Calculated density and mean nearest-neighbour distance for crystals that contain aluminium

The table lists the density and mean nearest-neighbour distance of 7 crystals that contain aluminium, all calculated with LDA in VASP.

| crystal | structure | density (g/cm³) | mean nearest-neighbour distance (Å) |
|---|---|---|---|
| LiAlO2 | P6_3/mmc | 2.87 | 1.7801 |
| YScAl2O6 | I-42m | 5.01 | 1.9212 |
| Al4SiC2 | R3m | 2.80 | 2.0974 |
| AlIn2P3 | P3m1 | 4.17 | 2.4343 |
| Al2CuAgTe4 | I-4 | 5.52 | 2.5790 |
| Ta4Al11Ni | C222 | 7.45 | 2.6267 |
| La2ZnAlAg4 | R-3m | 8.03 | 2.7868 |

Among these crystals, Al4SiC2 has the lowest density, 2.80 g/cm³, and La2ZnAlAg4 the highest, 8.03 g/cm³. On the whole, the mean nearest-neighbour distance is larger where the density is higher, although the rule is not strict. LiAlO2 and Al4SiC2 provide a counterexample. The density of LiAlO2 is higher (2.87 g/cm³ against 2.80 g/cm³), but the mean nearest-neighbour distance of LiAlO2 is smaller (1.7801 Å against 2.0974 Å).